## Young's modulus, minimum direct gap and Debye temperature for crystals that contain hafnium

Calculations with PBEsol in the unnamed code supplied the Young's modulus, minimum direct gap and Debye temperature shown here for 11 crystals that contain hafnium.

| crystal | Young's modulus (GPa) | minimum direct gap (eV) | elastic Debye temperature (K) |
|---|---|---|---|
| SrHfO3 (cubic perovskite) | 256 | 3.90 | 507.84 |
| ZrHfO4 (P2_1/c) | 257 | 3.71 | 524.55 |
| HfTiZn2O6 (R3) | 206 | 3.22 | 503.85 |
| HfTiPb2O6 (P4mm) | 131 | 2.76 | 326.68 |
| Hf3TiO8 (Immm) | 267 | 2.65 | 513.36 |
| Sr2HfPbO6 (Fm-3m) | 185 | 2.63 | 419.93 |
| HfSnO4 (Cmmm) | 248 | 2.30 | 494.57 |
| HfGe2N4 (Cc) | 231 | 1.53 | 503.32 |
| HfZnCu2S4 (I-42m) | 48 | 1.23 | 225.13 |
| ZrHfSe4 (P2_1/m) | 86 | 0.52 | 252.71 |
| Ba2HfSe4 (I4/mmm) | 66 | 0.51 | 219.70 |

Among all entries, SrHfO3 shows the largest minimum direct gap (3.90 eV) and Ba2HfSe4 the smallest (0.51 eV). Sorting by minimum direct gap shows a tendency: the larger the minimum direct gap, the higher the Debye temperature, with some departures. For HfTiPb2O6 (minimum direct gap 2.76 eV, Debye temperature 326.68 K) and HfGe2N4 (minimum direct gap 1.53 eV, Debye temperature 503.32 K), the tendency fails: the larger minimum direct gap belongs to HfTiPb2O6, yet its Debye temperature is lower. The comparison of HfTiZn2O6 with Hf3TiO8 runs against the tendency too: minimum direct gap is 3.22 eV for HfTiZn2O6 and 2.65 eV for Hf3TiO8, so HfTiZn2O6 has the larger minimum direct gap, but Debye temperature is 503.85 K for HfTiZn2O6 and 513.36 K for Hf3TiO8, which makes it lower for HfTiZn2O6. Splitting the table, the 7 crystals that contain oxygen average 3.02 eV in minimum direct gap, while the others average 0.95 eV.